Crystals of three elements: Debye temperature, minimum direct gap and longitudinal speed of sound

I ran PBEsol calculations in VASP on 16 crystals of three elements to get their Debye temperature, minimum direct gap and longitudinal speed of sound. The table gives the results.

| crystal | elastic Debye temperature (K) | minimum direct gap (eV) | longitudinal speed of sound (km/s) |
|---|---|---|---|
| YAl4N5 (I4/m) | 876.41 | 2.56 | 9.6 |
| ZnSiN2 (P3m1) | 670.80 | 0.72 | 8.0 |
| Mg4SnN4 (P-43m) | 635.13 | 0.83 | 7.6 |
| Ta3NbN4 (C2) | 662.74 | 0.72 | 7.3 |
| ZrHfO4 (R-3m) | 554.40 | 3.62 | 7.0 |
| ZrSnO3 (cubic perovskite) | 490.48 | 1.69 | 6.7 |
| In3BP4 (P-43m) | 353.77 | 0.95 | 5.4 |
| TaIrSi (half-Heusler) | 341.17 | 1.38 | 5.2 |
| Li2NiH4 (I4/mmm) | 448.60 | 0.79 | 5.0 |
| AlGa4Sb5 (R3m) | 260.20 | 0.16 | 4.2 |
| Sr2PBr (R-3m) | 242.47 | 1.50 | 4.0 |
| NaSrSb (half-Heusler) | 197.54 | 1.66 | 3.5 |
| CaMgTe2 (P3m1) | 115.38 | 2.29 | 3.2 |
| AgNO3 (R3c) | 212.63 | 1.66 | 3.1 |
| KMgBi (P4/nmm) | 177.09 | 0.46 | 3.0 |
| GaTlSe2 (I4/mcm) | 171.71 | 0.25 | 2.8 |

In this set the minimum direct gap does not follow the longitudinal speed of sound in any clear way. The minimum direct gap ranges from 0.16 eV for AlGa4Sb5 to 3.62 eV for ZrHfO4.